Results for crystals that contain hafnium, densities of states near the Fermi level

This log entry collects the densities of states near the Fermi level of 12 crystals that contain hafnium, calculated at the revPBE level in FLEUR. Relaxation of the structures was done separately, with PBE, ahead of these runs. The mean atomic mass follows from the formula alone and is not an output of the runs.

| crystal | structure | DOS within 0.2 eV of the Fermi level (states/eV per atom) | mean atomic mass (u) |
|---|---|---|---|
| ZrHfC2 | R-3m | 0.147 | 73 |
| Zr2HfCN2 | Immm | 0.274 | 67 |
| Hf3Nb2C5 | I4/mmm | 0.279 | 78 |
| Zr2HfTiSi4 | Pm | 0.280 | 65 |
| HfTiN2 | P-6m2 | 0.283 | 64 |
| HfWN2 | P-6m2 | 0.283 | 98 |
| HfTa3C4 | Pm-3m | 0.286 | 96 |
| ZrHfN2 | P4/mmm | 0.313 | 74 |
| HfGaAu | P-6m2 | 0.498 | 148 |
| ZrHf2MoSi4 | Pmmm | 0.570 | 82 |
| HfIr3 | Cu3Au type | 0.717 | 189 |
| ScHf3 | P6_3/mmc | 0.732 | 145 |

As a rule, though with exceptions, the mean atomic mass is higher in crystals whose density of states near the Fermi level is higher. Not every pair follows the tendency. The density of states near the Fermi level of HfTiN2 is higher than that of ZrHfC2 (0.283 states/eV per atom versus 0.147 states/eV per atom), while its mean atomic mass of 64 u is lower than the 73 u of ZrHfC2.